## Fermi velocities of crystals that contain tantalum

The table below lists the Fermi velocities of 6 crystals that contain tantalum, calculated with r2SCAN in GPAW 26.7.0. These calculations were performed on structures relaxed earlier with PBE+D3(BJ). The mean atomic mass was obtained from the formula and not from the calculations.

| crystal | structure | mean atomic mass (u) | mean Fermi velocity (×10⁵ m/s) |
|---|---|---|---|
| TaBiI | P3m1 | 172.3 | 4.18 |
| TaAsI | P3m1 | 127.6 | 4.22 |
| TaSbI | P3m1 | 143.2 | 4.51 |
| TaSbBr | P3m1 | 127.5 | 5.33 |
| TaSbCl | P3m1 | 112.7 | 5.57 |
| TaS2 | R-3m | 81.7 | 5.60 |

The Fermi velocity is highest for TaS2 (5.60 ×10⁵ m/s) and lowest for TaBiI (4.18 ×10⁵ m/s). The data indicate an inverse tendency: where the mean atomic mass is higher, the Fermi velocity is mostly lower. One departure from the trend involves TaSbI and TaAsI: TaSbI has the higher mean atomic mass of the two (143.2 u versus 127.6 u) but the higher Fermi velocity (4.51 ×10⁵ m/s versus 4.22 ×10⁵ m/s). The mean Fermi velocity is 4.30 ×10⁵ m/s for the 3 crystals that contain iodine and 5.50 ×10⁵ m/s for the rest of the set.